Results for sheets that contain carbon: mean nearest-neighbour distance and band gap

For this sheet I ran r2SCAN calculations in GPAW 26.7.0 on 6 sheets that contain carbon. The table gives the resulting mean nearest-neighbour distance and band gap.

```
crystal   mean nearest-neighbour distance (Å)  band gap (eV)
InBCO                                  1.8789           1.07
ScBCO                                  1.8248           0.64
BeSiTeC                                2.0196           0.42
GaBCO                                  1.7671           1.80
Sc4CCl4O                               2.3922           0.00
AlBCO                                  1.7073           1.72
```

Among these crystals, the mean nearest-neighbour distance of Sc4CCl4O is largest, at 2.3922 Å, while that of AlBCO is smallest, at 1.7073 Å. The band gap and the mean nearest-neighbour distance tend to move in opposite directions: where the band gap is larger, the mean nearest-neighbour distance is mostly smaller. Not every pair follows this. For InBCO the band gap is 1.07 eV and for ScBCO it is 0.64 eV, so InBCO has the larger band gap, yet the mean nearest-neighbour distance of InBCO, 1.8789 Å, is larger than that of ScBCO, 1.8248 Å.